The table below lists the substitution energy and gap between filled and empty levels of 14 chromium-doped crystals, all calculated with r2SCAN+rVV10 in the unnamed code.

```
crystal   crystal structure                                                                defect  substitution energy (eV)  gap between filled and empty levels (eV)
BiFeO3                  R3c                                            Cr-doped, cell of 40 atoms                      -1.2                                      1.71
MnSnO3                  R-3                                            Cr-doped, cell of 40 atoms                      -0.9                                      0.00
Sb2Te3                 R-3m                                            Cr-doped, cell of 35 atoms                      -0.6                                      0.22
WSe2               P6_3/mmc                                            Cr-doped, cell of 24 atoms                       0.7                                      0.80
ZnSnP2                I-42d                                            Cr-doped, cell of 32 atoms                       0.8                                      0.45
PbSe              rock salt                                            Cr-doped, cell of 54 atoms                       0.9                                      0.00
ZnS                  P6_3mc                                            Cr-doped, cell of 32 atoms                       1.1                                      0.00
WMoTe2S2              P-6m2  Cr-doped, −1.6% biaxial strain in the (0001) plane, cell of 24 atoms                       1.1                                      0.00
MnGa2Se4                I-4                                            Cr-doped, cell of 35 atoms                       1.1                                      0.57
Si                  diamond                                            Cr-doped, cell of 54 atoms                       2.5                                      0.30
SiC                  P6_3mc                                            Cr-doped, cell of 48 atoms                       2.5                                      1.39
MgO               rock salt                                            Cr-doped, cell of 54 atoms                       3.1                                      1.13
Hf3N4                 I-43d                                            Cr-doped, cell of 28 atoms                       4.4                                      0.10
CaF2               fluorite                                            Cr-doped, cell of 24 atoms                       5.4                                      1.51
```

No clear tendency linked the substitution energy to the gap between filled and empty levels among these crystals. The highest substitution energy in the table was found for Cr-doped CaF2, at 5.4 eV. The lowest substitution energy was that of Cr-doped BiFeO3, at -1.2 eV.

Energies of the neutral defects were referenced to the pure elements, with which atoms were exchanged.